**A table of effective electron mass, minimum direct gap and effective hole mass for crystals that contain oxygen**

We calculated the effective electron mass, minimum direct gap and effective hole mass of 9 crystals that contain oxygen with vdW-DF, using SIESTA. The results are shown in the table below. The atomic positions and cell shapes come from an earlier relaxation with PBEsol. The column with the mean atomic mass is different from the others, because it depends only on the formula and not on any calculation.

```
crystal      structure  mean atomic mass (u)  electron mass (mₑ)  minimum direct gap (eV)  hole mass (mₑ)
YVPb2O6           Amm2                    65                1.27                     2.72           0.775
Ta2O5             Pmmn                    63                0.42                     2.90           2.224
BaSrZr2O6        Fm-3m                    50                0.50                     3.32           1.252
ZrHf2Ge2O10        R3m                    50                0.78                     2.16           1.604
BaHfAl2O6          R32                    47                0.65                     3.39           1.091
Sr3HfTi2O9      P4/mmm                    45                0.65                     2.17           1.465
Al2Ga5BiO12         R3                    40                0.47                     2.70           2.658
BaZrAl2O6          R32                    38                1.61                     3.14           1.066
BaTiAl2O6          R32                    34                1.09                     1.66           1.032
```

The effective hole mass spans a range from 0.775 mₑ for YVPb2O6 up to 2.658 mₑ for Al2Ga5BiO12. These are the smallest and largest values in the table. There is a tendency in the table: where the effective hole mass is larger, the effective electron mass is usually smaller. It is a tendency, not a strict law, so some crystals may not follow it.

One exception is given by ZrHf2Ge2O10 and BaSrZr2O6, with values of effective hole mass of 1.604 mₑ and 1.252 mₑ and values of effective electron mass of 0.78 mₑ and 0.50 mₑ. Here the crystal with the larger effective hole mass, ZrHf2Ge2O10, has the larger effective electron mass. Taking the mean effective hole mass over the 4 crystals that contain barium gives 1.110 mₑ. For the remaining crystals, the mean is 1.745 mₑ. Consider the series BaTiAl2O6 1.032 mₑ, BaZrAl2O6 1.066 mₑ, BaHfAl2O6 1.091 mₑ. Only one element changes here, each time to the next one down the same group, and the effective hole mass goes up at each step.